**On the volume per atom and minimum direct gap of crystals of space group P2_1/c**

We consider here 13 crystals of space group P2_1/c, whose volume per atom and minimum direct gap were computed with r2SCAN+D3(BJ) in the unnamed code and are listed in the table that follows.

| crystal | volume per atom (Å³) | minimum direct gap (eV) |
|---|---|---|
| H3CF | 8.864 | 7.80 |
| H3C5 | 9.055 | 2.66 |
| H4C5 | 9.162 | 3.34 |
| H9C12S2NO | 10.723 | 2.86 |
| Li2SO4 | 11.365 | 7.07 |
| H2C4SN | 11.494 | 3.10 |
| C5F4 | 12.009 | 3.26 |
| H2C5S2N2 | 12.833 | 1.70 |
| TeH3C4 | 13.422 | 2.13 |
| ZnH10C10Br4N2 | 13.537 | 2.01 |
| AuO | 14.466 | 0.69 |
| C5Cl4 | 18.068 | 2.32 |
| C5Br4 | 21.356 | 2.08 |

In most cases, the crystal with the larger minimum direct gap of a given pair is the one with the smaller volume per atom. Compare C5Cl4 with H2C5S2N2. With 2.32 eV against 1.70 eV, C5Cl4 has a larger minimum direct gap, yet its volume per atom of 18.068 Å³ is larger than the 12.833 Å³ of H2C5S2N2. Another case of this kind concerns Li2SO4 and H3C5. Although the minimum direct gap of Li2SO4 is larger (7.07 eV, as opposed to 2.66 eV for H3C5), its volume per atom is larger, namely 11.365 Å³ against 9.055 Å³. No crystal in the table exceeds H3CF in minimum direct gap (7.80 eV), and none falls below AuO (0.69 eV). A steady fall in minimum direct gap is seen in the series C5F4 3.26 eV, C5Cl4 2.32 eV, C5Br4 2.08 eV, where only one element changes, moving down its group.